### Computed volume per atom and density for crystals of space group P4/mbm

This table brings together 10 crystals of space group P4/mbm and reports their volume per atom and density, which we compute with PBE in the unnamed code. The mean atomic mass in the table follows from the formula and not from the calculations.

```
crystal  volume per atom (Å³)  density (g/cm³)  mean atomic mass (u)
B3F2                     10.1             2.31                    14
TaI3                     40.7             5.73                   140
GaP2                     18.5             3.93                    44
Al2C3                    10.8             2.76                    18
Al3Ni2                   13.4             4.93                    40
Al2Pt                    16.8             8.21                    83
Zr3P2                    17.9             6.23                    67
In                       31.3             6.10                   115
Zr3S2                    17.8             6.31                    68
MoN2                      8.6             7.97                    41
```

At the top of the range in volume per atom stands TaI3 with 40.7 Å³. At the bottom stands MoN2 with 8.6 Å³. A larger volume per atom usually goes with a higher mean atomic mass, although the trend is not strict. Compare GaP2 with Al2Pt: the volume per atom of GaP2, 18.5 Å³, exceeds that of Al2Pt, 16.8 Å³, yet the mean atomic mass of GaP2, 44 u, is lower than the 83 u of Al2Pt.